The following data cover 8 crystals that contain oxygen. For each crystal they give the minimum optical phonon frequency, density and maximum zone-centre phonon frequency without LO shift, calculated with HISS+SOC in the unnamed code.

| crystal | structure | min. optical phonon at Γ (cm⁻¹) | density (g/cm³) | max. phonon at Γ, no LO shift (cm⁻¹) |
|---|---|---|---|---|
| MgBi2O6 | C2/m | −143.4 | 7.51 | 748.7 |
| SrW2O6 | C2/m | 114.3 | 7.36 | 822.3 |
| MgSb2O6 | C2/m | −72.5 | 5.56 | 860.5 |
| IrO2 | rutile | −91.5 | 11.92 | 818.8 |
| MgP2O6 | C2/m | −306.2 | 2.99 | 1337.8 |
| BaW2O6 | C2/m | 85.2 | 7.43 | 813.6 |
| Ca2ZnWO6 | I4/m | −139.7 | 6.08 | 913.7 |
| WO3 | ReO3 type | −294.5 | 7.22 | 601.0 |

In most cases, a higher density goes with a lower maximum zone-centre phonon frequency without LO shift. The trend does not hold for IrO2 relative to WO3. The density is higher for IrO2 (11.92 g/cm³) than for WO3 (7.22 g/cm³). The maximum zone-centre phonon frequency without LO shift of IrO2 (818.8 cm⁻¹) is nonetheless higher than that of WO3 (601.0 cm⁻¹).

Averaged over the 3 crystals that contain magnesium, the density is 5.35 g/cm³. For the rest of the table the mean is 8.00 g/cm³. Of the crystals listed, IrO2 has the highest density, at 11.92 g/cm³. The lowest density belongs to MgP2O6, at 2.99 g/cm³. In the table, a negative phonon frequency denotes an imaginary frequency. Such a frequency shows that the structure is not stable in this form.